## Ionisation energy, electron affinity and band gap of films that contain germanium

For 9 films that contain germanium, the table gives the ionisation energy, electron affinity and band gap as calculated in SIESTA at the PBEsol level. Structure relaxation was done separately, with r2SCAN, before these runs.

| crystal | crystal structure | film | ionisation energy (eV) | electron affinity (eV) | band gap (eV) |
|---|---|---|---|---|---|
| GeO2(100) | rutile | 4.4 Å | 8.497 | 5.9 | 2.642 |
| ZrSiGe2O8(100) | Cmmm | 9.3 Å | 6.893 | 5.9 | 0.974 |
| Li2GePbS4(100) | I-42m | 6.5 Å | 6.153 | 4.2 | 1.908 |
| Cu2GeS3(100) | Imm2 | 9.4 Å | 5.280 | 4.9 | 0.374 |
| Sc2GeTe4(100) | I-4m2 | 5.8 Å | 4.924 | 4.2 | 0.753 |
| Cu2GeSe3(100) | Imm2 | 4.0 Å | 4.880 | 4.1 | 0.806 |
| Ge3Sn(11-20) | R3m | 4.2 Å, H-capped | 4.805 | 3.0 | 1.782 |
| Si2Ge3Sn(100) | Pmn2_1 | 6.1 Å, H-capped | 4.615 | 3.1 | 1.499 |
| GeSn(10-10) | wurtzite | 7.5 Å, H-capped | 4.411 | 3.5 | 0.878 |

The ionisation energy ranges from 4.411 eV for GeSn(10-10) to 8.497 eV for GeO2(100). Compared pair by pair, the crystal whose ionisation energy is higher usually has the larger electron affinity too.

Ge3Sn(11-20) and GeSn(10-10) run counter to this tendency. The ionisation energy of Ge3Sn(11-20) (4.805 eV) exceeds that of GeSn(10-10) (4.411 eV), whereas the electron affinity of Ge3Sn(11-20) (3.0 eV) is smaller than that of GeSn(10-10) (3.5 eV). The mean ionisation energy is 4.610 eV among the 3 crystals that contain tin and 6.104 eV among the rest.